# Density of states near the Fermi level and net spin moment per atom of films with (101) faces

Calculated values (PBE, SIESTA 5.4.2) of the density of states near the Fermi level and net spin moment per atom for 10 films with (101) faces follow. Relaxation of the structures was done first, with PBEsol.

```
crystal           crystal structure                     film  DOS within 0.2 eV of the Fermi level (states/eV per atom)  net moment per atom (μB)
FePt(101)                    P4/mmm                    4.4 Å                                                       0.94                       1.8
FeNi(101)                    P4/mmm                    8.1 Å                                                       0.84                       1.7
LaMn2Ge2(101)                I4/mmm                    3.8 Å                                                       0.85                       1.3
RbFe2Bi2(101)                I4/mmm                   10.5 Å                                                       0.56                       1.0
LaMn2Si2(101)                I4/mmm                    7.4 Å                                                       0.80                       0.9
BaMn2P2(101)                      –   11 Å, P at the surface                                                       0.66                       0.8
Ba3Mn6Sb2P4(101)                  –  11 Å, Sb at the surface                                                       0.69                       0.7
Co2B(101)                    I4/mcm                    7.9 Å                                                       1.18                       0.7
FeGe2(101)                   I4/mcm                    3.7 Å                                                       0.63                       0.6
LaCo2P2(101)                 I4/mmm                    3.5 Å                                                       0.94                       0.2
```

Net spin moment per atom ranges from 0.2 μB for LaCo2P2(101) to 1.8 μB for FePt(101). No clear link between density of states near the Fermi level and net spin moment per atom appears here. Averaged over the 3 crystals that contain phosphorus, the net spin moment per atom is 0.6 μB. For the remaining crystals it is 1.1 μB.